# Computed static permittivity, density, refractive index and formation energy for a set of crystals of four elements

In what follows, 6 crystals of four elements are compared by their static permittivity, density, refractive index and formation energy, all calculated with r2SCAN in the unnamed plane-wave code.

```
crystal,structure,static relative permittivity,density (g/cm³),long-wavelength refractive index,formation energy (eV/atom)
ZnAlSbTe,R3m,11,4.9,3.010,-0.4089
Li4Zn4AsP3,P-43m,15,4.0,3.013,-0.6452
Mg4Zn2Te3S3,Cm,8,3.7,2.260,-1.0893
Mg2InAgS4,I-42m,7,3.5,2.196,-1.1301
Mg2ZnHgS4,I-42m,9,4.1,2.255,-1.1332
Ba2TaBiO6,C2/m,107,8.0,2.267,-2.7698
```

- Between Mg2InAgS4 and Ba2TaBiO6 lies the full spread in density, from 3.5 g/cm³ to 8.0 g/cm³.
- Where the static permittivity is higher, the density is usually higher too.
- For Li4Zn4AsP3, the static permittivity of 15 exceeds the 11 of ZnAlSbTe, yet its density is lower, 4.0 g/cm³ against 4.9 g/cm³, contrary to the trend.
- For the 3 crystals that contain sulfur, the density averages 3.8 g/cm³, whereas the other crystals average 5.6 g/cm³.